Density of states near the Fermi level and work function calculated for films that contain indium

Calculated values of the density of states near the Fermi level and work function are reported for 7 films that contain indium. All calculations were performed with CP2K at the PBE+D3(BJ) level. The crystal structures had been relaxed beforehand with PBEsol.

| crystal | crystal structure | film | DOS within 0.2 eV of the Fermi level (states/eV per atom) | work function (eV) |
|---|---|---|---|---|
| In2AuSb2(001) | P2/c | 8.6 Å | 0.374 | 4.318 |
| In5Sb3As2(100) | – | 14 Å, As at the surface | 0.433 | 4.175 |
| In5Bi2Sb3(100) | – | 14 Å, Bi at the surface | 0.443 | 4.250 |
| In4Au(001) | Ccce | 12.8 Å | 0.453 | 3.906 |
| InSb(100) | – | 14 Å, Sb at the surface | 0.477 | 4.312 |
| In5Sb3P2(100) | – | 14 Å, P at the surface | 0.496 | 4.326 |
| LuInCu2(110) | Heusler | 6.8 Å | 0.579 | 3.843 |

With 0.579 states/eV per atom, the density of states near the Fermi level of LuInCu2(110) is the highest in the set. The lowest density of states near the Fermi level, 0.374 states/eV per atom, is calculated for In2AuSb2(001). For the crystals considered here, density of states near the Fermi level and work function vary largely independently of each other.